Below are PET-OMAD-S values of formation energy, Grüneisen parameter and transverse speed of sound for 8 crystals of space group P6/mmm, obtained with UPET. Mean atomic masses derive from the chemical formulas, not from the calculations.

```
crystal  mean atomic mass (u)  formation energy (eV/atom)  Grüneisen parameter at 300 K  transverse speed of sound (km/s)
SrPd5                     103                     −0.3355                          1.98                              2.39
YCu5                       68                     −0.1848                          1.53                              2.42
HfTa3B8                    67                     −0.8136                          1.69                              3.97
Hf3TiB8                    56                     −1.0522                          1.42                              4.66
Hf3AlB8                    54                     −0.7701                          1.44                              4.34
HfNb3B8                    45                     −0.8593                          1.45                              4.86
VB2                        24                     −0.7964                          1.34                              6.68
MgTi3B8                    21                     −0.8632                          1.44                              7.30
```

A higher transverse speed of sound tends to go with a smaller Grüneisen parameter. An exception is HfNb3B8: its transverse speed of sound is higher than that of Hf3AlB8 (4.86 km/s against 4.34 km/s), yet its Grüneisen parameter is larger (1.45 against 1.44).